For 10 crystals of space group Cmcm, the band gap and formation energy were calculated with r2SCAN+D3(BJ), using GPAW, and the results are collected in the following table. The column of mean atomic masses was derived from the formulas, not from the calculations.

\begin{tabular}{lrrr}
\hline
crystal & band gap (eV) & formation energy (eV/atom) & mean atomic mass (u) \\
\hline
TaPtTe5 & 0.00 & -0.40 & 145 \\
CuSe & 0.00 & -0.16 & 71 \\
ZrTe5 & 0.00 & -0.57 & 122 \\
TiSe5 & 0.00 & -0.64 & 74 \\
TaSe5 & 0.00 & -0.44 & 96 \\
NbCuSe2O7 & 0.31 & -1.35 & 39 \\
CuBiSCl2 & 0.78 & -0.79 & 75 \\
CuBiTeCl2 & 1.33 & -0.61 & 94 \\
NbAgSe2O7 & 1.80 & -1.40 & 43 \\
LiBiSCl2 & 2.72 & -1.33 & 64 \\
\hline
\end{tabular}

With formation energy values of -1.35 eV/atom and -1.33 eV/atom, NbCuSe2O7 and LiBiSCl2 are nearly matched, but the band gap of NbCuSe2O7 (0.31 eV) differs clearly from that of LiBiSCl2 (2.72 eV). As a rule, though not without exceptions, the band gap is smaller for those crystals whose formation energy is higher. If CuBiTeCl2 is compared with NbCuSe2O7, the tendency is seen to be reversed. The formation energy of CuBiTeCl2 (-0.61 eV/atom) is higher than that of NbCuSe2O7 (-1.35 eV/atom), whereas its band gap (1.33 eV) is larger than that of NbCuSe2O7 (0.31 eV). The 3 crystals that contain chlorine have a mean band gap of 1.61 eV, whereas the mean for the others is 0.30 eV.